Listed below are the electron affinity, band gap and ionisation energy of 9 films with (11-20) faces, as calculated with LAK in VASP 6.6.1. All structures were first relaxed with PBEsol, and these relaxed structures were used here.

```
crystal            crystal structure   film  electron affinity (eV)  band gap (eV)  ionisation energy (eV)
Y2ScAlO6(11-20)                P-6m2  3.5 Å                    2.27           3.94                     6.2
AlN(11-20)                  wurtzite  9.3 Å                    2.57           3.55                     6.1
LaYO3(11-20)                    P3m1  7.6 Å                    1.19           3.23                     4.4
LiAg2BrCl2(11-20)               P3m1  3.8 Å                    3.41           3.16                     6.6
Cd2SeS(11-20)                   P3m1  6.3 Å                    3.81           2.44                     6.3
Ge2SnS3(11-20)                  P3m1  3.8 Å                    3.64           1.46                     5.1
Pb2TeSe(11-20)                  R-3m  8.9 Å                    3.56           1.29                     4.8
GaIn4As2P3(11-20)                R3m  6.2 Å                    4.51           0.88                     5.4
BiSb(11-20)                      R3m  8.9 Å                    4.13           0.21                     4.3
```

Sorting by band gap brings out a trend: the electron affinity is mostly smaller where the band gap is larger, even if not in every case. Against this tendency, Cd2SeS(11-20) has a larger band gap than Pb2TeSe(11-20) (2.44 eV against 1.29 eV) but a larger electron affinity (3.81 eV against 3.56 eV). Of all entries, Y2ScAlO6(11-20) has the largest band gap (3.94 eV) and BiSb(11-20) the smallest (0.21 eV).